The net spin moment per atom and band gap of 15 crystals of three elements were computed with VASP 6.6.1, using LDA+U, and are shown in the following table. The crystal structures had been relaxed with PBE before these calculations.

| crystal | structure | net moment per atom (μB) | band gap (eV) |
|---|---|---|---|
| MnSO4 | Cmcm | 0.8 | 3.344 |
| GdGeSn | I-4m2 | 2.4 | 0.000 |
| LiErTa | P6_3/mmc | 0.9 | 0.000 |
| VAsO4 | Cmcm | 0.3 | 1.331 |
| NiAs2O6 | P-31m | 0.2 | 2.039 |
| VPO4 | Cmcm | 0.3 | 1.408 |
| NaCrO2 | C2/m | 0.0 | 2.742 |
| Fe3PO7 | R3m | 1.4 | 1.640 |
| ZnCoO2 | P3m1 | 0.8 | 0.812 |
| SrCo3O4 | Pm-3m | 1.1 | 0.000 |
| BiFeO3 | R3c | 0.0 | 2.212 |
| NaFeO2 | C2/m | 0.0 | 1.376 |
| FeSO4 | Cmcm | 0.7 | 3.782 |
| NaGdO2 | I4_1/amd | 1.8 | 3.427 |
| NaNiO2 | C2/m | 0.0 | 0.704 |

The net spin moment per atom does not follow the band gap in any clear way here.